## Calculated formation energy and lattice parameter a for crystals of space group P-3m1 that contain phosphorus

For 11 crystals of space group P-3m1 that contain phosphorus, the formation energy and lattice parameter a were calculated with SevenNet-l3i5, using SevenNet 0.13.0. The results are collected in the table that follows. Unlike the other columns, the mean atomic mass was not calculated but derived from each formula. These calculations do not reveal whether each crystal can be made in practice. Some of the structures considered here are purely hypothetical.

```
crystal    formation energy (eV/atom)  a (Å)  mean atomic mass (u)
HfMoP2                          -0.90  3.423                    84
Nb4BPS2                         -0.85  3.373                    60
Mg3P2                           -0.63  4.148                    27
HfCu2P2                         -0.63  3.804                    74
Na3Bi2PS6                       -0.59  3.946                    59
CaCd2P2                         -0.58  4.327                    65
FeMoP2                          -0.56  3.376                    53
MnNiP2                          -0.47  3.329                    44
Cu3Bi2PS6                       -0.03  3.695                    69
Cu3P                            -0.01  4.052                    55
Au3Bi2PS6                        0.08  3.876                   103
```

In this table, the lattice parameter a and the formation energy show no clear relation to each other. The spread in lattice parameter a is bounded by MnNiP2, at 3.329 Å, and CaCd2P2, at 4.327 Å.